## Point defects in crystals that contain oxygen: distance to the site's neighbours, change in volume per atom and density of states near the Fermi level

The table lists the distance to the site's neighbours, change in volume per atom and density of states near the Fermi level of 7 point defects in crystals that contain oxygen, calculated with LDA in GPAW.

| crystal | crystal structure | defect | mean distance to neighbours (Å) | change in volume (%) | DOS within 0.4 eV of the Fermi level (states/eV per atom) |
|---|---|---|---|---|---|
| SnO | P4/nmm | 25% Sb, +0.5% biaxial strain in the (001) plane | 2.16 | -3.41 | 0.2 |
| HfMoCO | P3m1 | 25% Nb | 2.26 | -1.13 | 0.4 |
| NbO | Pm-3m | 16.7% W | 2.04 | -1.11 | 0.5 |
| BaMoO3 | cubic perovskite | 16.7% N | 1.91 | 0.10 | 0.3 |
| ReO3 | ReO3 type | 25% Ta | 1.93 | 3.30 | 0.2 |
| PtIrO4 | P-3m1 | 25% Cl, −1.6% biaxial strain in the (0001) plane | 2.43 | 13.00 | 0.8 |
| Ba2LiOsO6 | Fm-3m | 16.7% S | 2.26 | 13.46 | 0.5 |

Crystals with a larger distance to the site's neighbours mostly have a higher density of states near the Fermi level. Against this, SnO with 25% Sb has a larger distance to the site's neighbours than BaMoO3 with 16.7% N (2.16 Å against 1.91 Å) but a lower density of states near the Fermi level (0.2 states/eV per atom against 0.3 states/eV per atom).